Here we look at 19 crystals that contain tantalum. For each of them the table gives the density of states near the Fermi level and formation energy, calculated with PBE in CP2K.

| crystal | structure | DOS within 0.2 eV of the Fermi level (states/eV per atom) | formation energy (eV/atom) |
|---|---|---|---|
| TaNb2C3 | P-3m1 | 0.339 | -0.638 |
| TaMo6 | Fmmm | 0.523 | -0.044 |
| TaRuGe | P4/nmm | 0.468 | -0.119 |
| TaRe2 | I4/mmm | 0.670 | -0.115 |
| TaAlCoNi | P4mm | 0.677 | -0.402 |
| TaNb4N5 | P-6m2 | 0.100 | -1.156 |
| TaSiGe2 | R3m | 0.648 | 0.609 |
| HfTa3C4 | Pm-3m | 0.280 | -0.839 |
| TiTa2Ru3 | P4/mmm | 0.898 | -0.468 |
| TaNbN2 | Pmc2_1 | 0.296 | -0.856 |
| ZrTaNb2N4 | Cm | 0.366 | -1.147 |
| Li2ScTaIr4 | R-3m | 0.454 | -0.531 |
| Ta2C | P-31m | 0.368 | -0.653 |
| CaLaTa2O6 | Fm-3m | 0.380 | -2.758 |
| ZrTaSi2 | Pmmn | 0.423 | -0.413 |
| TaP | WC type | 0.155 | -0.998 |
| TaWC2 | Pmm2 | 0.615 | -0.260 |
| TaPdGe | P4/nmm | 0.673 | -0.197 |
| TaMoC2 | P4/mmm | 0.465 | -0.293 |

If we compare the formation energy with the density of states near the Fermi level, we see a general tendency for a higher formation energy to come with a higher density of states near the Fermi level. The tendency is not without exceptions. Compare TaMo6 with TiTa2Ru3: the formation energy of TaMo6, -0.044 eV/atom, is higher than the -0.468 eV/atom of TiTa2Ru3, and yet the density of states near the Fermi level of TaMo6, 0.523 states/eV per atom, is lower than that of TiTa2Ru3, 0.898 states/eV per atom. The 3 crystals that contain germanium have a mean formation energy of 0.098 eV/atom, while the others average -0.723 eV/atom.